The following table gives maximum atomic spin moments for 7 crystals that contain iron. These are calculated values, obtained with VASP at the r2SCAN level. Relaxed structures from PBE+U served as the starting point for these calculations. Mean atomic masses are taken from the formulae rather than from the calculations.

```json
[
  {"crystal": "NaSr2Fe3O6", "structure": "Fmmm", "mean atomic mass (u)": 38, "max. spin moment of an atom (μB)": 3.53},
  {"crystal": "RbFeCuF6", "structure": "C2/c", "mean atomic mass (u)": 35, "max. spin moment of an atom (μB)": 4.25},
  {"crystal": "MnFeNi4O8", "structure": "F-43m", "mean atomic mass (u)": 34, "max. spin moment of an atom (μB)": 3.96},
  {"crystal": "RbVFeF7", "structure": "Cmcm", "mean atomic mass (u)": 33, "max. spin moment of an atom (μB)": 3.98},
  {"crystal": "Sc2FeNiO6", "structure": "P2_1/c", "mean atomic mass (u)": 30, "max. spin moment of an atom (μB)": 3.95},
  {"crystal": "NaFe5F12", "structure": "Cmmm", "mean atomic mass (u)": 29, "max. spin moment of an atom (μB)": 3.94},
  {"crystal": "CrFeP2O8", "structure": "P2_1/m", "mean atomic mass (u)": 25, "max. spin moment of an atom (μB)": 4.16}
]
```

The largest maximum atomic spin moment belongs to RbFeCuF6 (4.25 μB) and the smallest to NaSr2Fe3O6 (3.53 μB). The maximum atomic spin moment and the mean atomic mass do not appear to be related in any consistent way here.